### Table of calculated elastic constant C11, volume per atom and formation energy for crystals that contain phosphorus

The following table summarizes the elastic constant C11, volume per atom and formation energy calculated for 16 crystals that contain phosphorus, where every calculation used PBEsol in GPAW 26.7.0.

| crystal | structure | C11 (GPa) | volume per atom (Å³) | formation energy (eV/atom) |
|---|---|---|---|---|
| InP | rock salt | 171.3 | 20.288 | −0.040 |
| Al3As2P | I-4m2 | 140.3 | 22.118 | −0.475 |
| AlPO4 | I-4 | 62.3 | 15.600 | −2.622 |
| CaAlPO | P6_3mc | 154.2 | 17.342 | −1.934 |
| ZnSnAsP | P3m1 | 119.7 | 23.558 | −0.130 |
| Be2SiGeP4 | I-4 | 159.8 | 16.976 | −0.335 |
| KNa2P | Heusler | 41.8 | 22.961 | −0.282 |
| Al2PN | R3m | 156.9 | 15.035 | −0.667 |
| In3AgP2Te2 | P-4m2 | 86.5 | 28.826 | −0.199 |
| BaPd2P2 | I4/mmm | 164.8 | 18.463 | −0.797 |
| LiBePS4 | I-4 | 64.2 | 18.841 | −0.752 |
| Al3SbP2 | P3m1 | 129.6 | 23.134 | −0.357 |
| Sr2PCl | R-3m | 71.1 | 29.007 | −1.712 |
| MgAgP | half-Heusler | 83.6 | 18.399 | −0.190 |
| NaLi5P2 | P3m1 | 86.4 | 16.082 | −0.613 |
| In3AsP2 | I4/mmm | 130.9 | 20.996 | −0.043 |

The elastic constant C11 ranges from 41.8 GPa for KNa2P to 171.3 GPa for InP. The data do not reveal a clear dependence of the elastic constant C11 on the volume per atom.